This table covers 10 point defects in crystals that contain silicon. For each, the gap between filled and empty levels and maximum atomic spin moment were computed with PBEsol. CP2K was used. Before these calculations, the structures had been relaxed with PBE.

| crystal | crystal structure | defect | gap between filled and empty levels (eV) | max. spin moment of an atom (μB) |
|---|---|---|---|---|
| Si3Ge3N8 | Pm | N vacancy (site 2 of 8), cell of 27 atoms | 0.0 | 0.32 |
| Si3Ge4Sn | Pmm2 | Si vacancy (site 2 of 2), cell of 31 atoms | 0.0 | 0.00 |
| SiGeSnN4 | Pm | Sn vacancy (site 1 of 2), cell of 27 atoms | 0.0 | 0.87 |
| Mg2TiSiO6 | Cm | Mg vacancy (6-fold site), cell of 29 atoms | 0.0 | 0.00 |
| TaInSi2O8 | I-4m2 | Ti-doped, cell of 48 atoms | 0.2 | 0.93 |
| Si3N4 | P31c | S-doped, cell of 28 atoms | 0.4 | 0.54 |
| TiSiO4 | I-4 | Ti vacancy, cell of 23 atoms | 0.5 | 0.90 |
| Cr2SiO4 | Fddd | B-doped, cell of 28 atoms | 0.5 | 3.93 |
| Si5GeN8 | I-4 | C-doped, cell of 28 atoms | 0.9 | 0.74 |
| SnSiO4 | C222_1 | Si vacancy, cell of 23 atoms | 1.1 | 1.06 |

On the whole, the gap between filled and empty levels is larger in crystals whose maximum atomic spin moment is larger. The trend is not without exceptions. Ti-doped TaInSi2O8 is an exception. Its maximum atomic spin moment is larger than that of C-doped Si5GeN8 (0.93 μB against 0.74 μB). Yet its gap between filled and empty levels, 0.2 eV, is smaller than that of C-doped Si5GeN8, 0.9 eV. The Sn vacancy in SiGeSnN4 and S-doped Si3N4 form a further exception. Maximum atomic spin moment: 0.87 μB for the Sn vacancy in SiGeSnN4, 0.54 μB for S-doped Si3N4. So the larger maximum atomic spin moment belongs to the Sn vacancy in SiGeSnN4. Gap between filled and empty levels: 0.0 eV for the Sn vacancy in SiGeSnN4, 0.4 eV for S-doped Si3N4. Against the tendency, the gap between filled and empty levels of the Sn vacancy in SiGeSnN4 is smaller.